Results for crystals of space group I4/mmm that contain chlorine: band gap and formation energy

Calculations with PBE in GPAW were carried out for 14 crystals of space group I4/mmm that contain chlorine. The table gives the resulting band gap and formation energy. The column for mean atomic mass is computed from the formula of each crystal and is independent of the method used.

| crystal | band gap (eV) | mean atomic mass (u) | formation energy (eV/atom) |
|---|---|---|---|
| Li3AuCl4 | 0.00 | 44.9 | -1.33 |
| Mg4Cd2P2ICl5 | 0.31 | 49.2 | -1.06 |
| Cu3AuCl4 | 0.00 | 66.2 | -0.13 |
| Cs2SnI4Cl2 | 0.63 | 107.0 | -1.23 |
| Na2Li4CdCl8 | 4.17 | 31.3 | -1.68 |
| Sr2CaCl6 | 4.13 | 47.6 | -2.30 |
| Na3AuCl4 | 0.30 | 51.0 | -1.35 |
| K2ReI4Cl2 | 0.60 | 93.7 | -0.95 |
| Na4MgTe2Cl2 | 0.73 | 49.2 | -1.19 |
| Mg4Cd2P2I5Cl | 0.00 | 75.3 | -0.67 |
| Ba2CaCl6 | 4.67 | 58.6 | -2.43 |
| CaPb2Cl6 | 2.43 | 74.1 | -1.45 |
| Na2Li4MnCl8 | 2.38 | 27.5 | -1.68 |
| Ag3AuCl4 | 0.00 | 82.8 | -0.29 |

Averaged over the 3 crystals that contain calcium, the band gap is 3.74 eV. For the others, the average is 0.83 eV. A larger band gap mostly goes together with a lower formation energy in this table. The tendency does not hold for K2ReI4Cl2 and Li3AuCl4: with 0.60 eV the band gap of K2ReI4Cl2 is larger than the 0.00 eV of Li3AuCl4, while the formation energy of K2ReI4Cl2, -0.95 eV/atom, is higher than that of Li3AuCl4, -1.33 eV/atom.

The band gaps obtained with PBE tend to be smaller than those found by measurement.